This table gives the elastic constant C33, bulk modulus, density and band gap of 9 crystals that contain magnesium. The values come from PBE calculations run in the unnamed code. The calculations cover crystals that may never have been made. Some of them exist only on paper.

\begin{tabular}{lrrrr}
\hline
crystal & C33 (GPa) & bulk modulus (GPa) & density (g/cm³) & band gap (eV) \\
\hline
CaMgHf2P4 (P4/mmm) & 238 & 97.62 & 5.83 & 0.00 \\
LaMgTl (P-62m) & 82 & 46.13 & 7.02 & 0.00 \\
MgHgS2 (P4/mmm) & 98 & 71.38 & 5.99 & 0.00 \\
MgCd3O4 (P3m1) & 145 & 95.39 & 5.61 & 0.21 \\
MgCd2O3 (P3m1) & 180 & 95.62 & 5.39 & 0.32 \\
Mg2ZrTiS6 (R3) & 113 & 72.31 & 3.10 & 1.10 \\
MgCd2Se2S (I-4m2) & 59 & 47.41 & 4.42 & 1.27 \\
MgTe (wurtzite) & 55 & 33.92 & 3.66 & 2.37 \\
Mg4ZnO5 (R-3m) & 322 & 152.07 & 4.14 & 3.24 \\
\hline
\end{tabular}

In most cases, the crystal with the higher elastic constant C33 also has the higher bulk modulus. Some pairs break this pattern. LaMgTl and MgCd2Se2S form an exception. The elastic constant C33 of LaMgTl is 82 GPa, against 59 GPa for MgCd2Se2S. The bulk modulus of LaMgTl is 46.13 GPa, which is lower than the 47.41 GPa of MgCd2Se2S. Among the crystals, 3 contain oxygen. Their mean elastic constant C33 is 216 GPa, against 108 GPa for the rest.